The lattice parameter a, maximum zone-centre phonon frequency without LO shift, density and minimum optical phonon frequency of 9 crystals with the antifluorite structure were calculated with MACE 0.3.16 at the MACE-MPA-0 level and are collected in the table.

```
crystal  a (Å)  max. phonon at Γ, no LO shift (cm⁻¹)  density (g/cm³)  min. optical phonon at Γ (cm⁻¹)
Mg2Si    6.343                                237.62              2.0                            215.2
Hf2Ni    6.206                                106.56             11.6                             81.0
Zn2Ge    6.035                                157.10              6.1                            118.2
Al2Rh    5.869                                297.58              5.2                            227.9
Ir2P     5.550                                299.33             16.1                            183.9
V2Co     5.539                                161.56              6.3                            146.7
Rh2P     5.522                                320.48              9.3                            252.8
Ir2N     5.240                                164.72             18.4                           -431.3
Co2P     5.145                                393.24              7.3                            281.5
```

Co2P has the highest maximum zone-centre phonon frequency without LO shift in the table (393.24 cm⁻¹), and Hf2Ni the lowest maximum zone-centre phonon frequency without LO shift (106.56 cm⁻¹). On the whole, the maximum zone-centre phonon frequency without LO shift is higher where the minimum optical phonon frequency is higher. One exception is Zn2Ge, whose minimum optical phonon frequency of 118.2 cm⁻¹ is higher than the -431.3 cm⁻¹ of Ir2N, whilst its maximum zone-centre phonon frequency without LO shift, 157.10 cm⁻¹, is lower than 164.72 cm⁻¹. Of the crystals listed, 3 contain phosphorus. Their mean maximum zone-centre phonon frequency without LO shift is 337.68 cm⁻¹, compared with 187.52 cm⁻¹ for the rest. The maximum zone-centre phonon frequency without LO shift decreases step by step along Co2P 393.24 cm⁻¹, Rh2P 320.48 cm⁻¹, Ir2P 299.33 cm⁻¹, in which only one element changes down its group. A negative frequency in this table marks an imaginary phonon mode, and a structure with one is not stable in this form.